The band gaps of 11 crystals of space group R3m follow. They were calculated with FLEUR, using PW91. The atomic positions and cells were relaxed with PBEsol before this step. Unlike the other columns, the mean atomic mass follows from the formula.

<table>
<tr><th>crystal</th><th>band gap (eV)</th><th>mean atomic mass (u)</th></tr>
<tr><td>Cd2SnPb2Se5</td><td>0.302</td><td>115.3</td></tr>
<tr><td>ScZnGaO4</td><td>2.485</td><td>34.9</td></tr>
<tr><td>ScZnInO4</td><td>1.568</td><td>41.3</td></tr>
<tr><td>HgCdTe2</td><td>0.000</td><td>142.1</td></tr>
<tr><td>Zr2Hf2CN2</td><td>0.000</td><td>82.8</td></tr>
<tr><td>Al2AsP</td><td>1.392</td><td>40.0</td></tr>
<tr><td>AlBN2</td><td>2.957</td><td>16.5</td></tr>
<tr><td>ZnGeN2</td><td>0.000</td><td>41.5</td></tr>
<tr><td>Ti2Pt2SiGe</td><td>0.903</td><td>97.8</td></tr>
<tr><td>ScZnAlO4</td><td>3.338</td><td>28.8</td></tr>
<tr><td>TaWC</td><td>0.000</td><td>125.6</td></tr>
</table>

There is a negative tendency. Where the band gap is larger, the mean atomic mass is mostly lower. Compare Cd2SnPb2Se5 and ZnGeN2. The band gap of Cd2SnPb2Se5 is larger: 0.302 eV against 0.000 eV. But its mean atomic mass is higher: 115.3 u against 41.5 u. Of the crystals listed, 3 contain aluminium. Mean band gap: 2.562 eV. Mean for the remainder: 0.657 eV. Whether each crystal can be made remains open. Some appear only on paper.